Listed in this table are 12 crystals of space group P4/mmm, together with their maximum zone-centre phonon frequency without LO shift, elastic constant C44, volume per atom and elastic constant C13. All values were calculated with PET-OMat-S using UPET 0.3.1.

| crystal | max. phonon at Γ, no LO shift (cm⁻¹) | C44 (GPa) | volume per atom (Å³) | C13 (GPa) |
|---|---|---|---|---|
| HfTaRu4Si4 | 525.28 | 51.07 | 15.3 | 159 |
| NbIn2Ni9 | 261.74 | 99.36 | 12.8 | 136 |
| Al3Ni2Ag | 337.16 | 68.95 | 13.5 | 111 |
| Zn5NiCu4 | 234.54 | 78.23 | 12.8 | 111 |
| Zr2ZnPd | 185.81 | 41.92 | 18.7 | 109 |
| TiAg2Au | 189.56 | 58.43 | 17.7 | 96 |
| Mn6PtOsN2 | 653.23 | 75.18 | 11.5 | 91 |
| Sr2TaFeO6 | 749.05 | 80.16 | 13.0 | 82 |
| InAg6Sn | 136.03 | 23.68 | 19.2 | 72 |
| HfNbSiC | 460.02 | 48.14 | 15.1 | 62 |
| ReWO6 | 886.31 | 83.94 | 14.0 | 38 |
| GaTlAs2 | 132.43 | 4.63 | 22.7 | 22 |

In general, a higher maximum zone-centre phonon frequency without LO shift is accompanied by a higher elastic constant C44, though the relation is not strict. The tendency does not hold for HfTaRu4Si4 and Zn5NiCu4. With a maximum zone-centre phonon frequency without LO shift of 525.28 cm⁻¹, HfTaRu4Si4 lies above Zn5NiCu4 at 234.54 cm⁻¹, yet the elastic constant C44 of HfTaRu4Si4 is lower, with 51.07 GPa against 78.23 GPa. Of the crystals in the table, ReWO6 has the highest maximum zone-centre phonon frequency without LO shift, at 886.31 cm⁻¹, and GaTlAs2 the lowest, at 132.43 cm⁻¹. Averaged over the 3 crystals that contain silver, the maximum zone-centre phonon frequency without LO shift amounts to 220.92 cm⁻¹. For the others, the average is 454.27 cm⁻¹.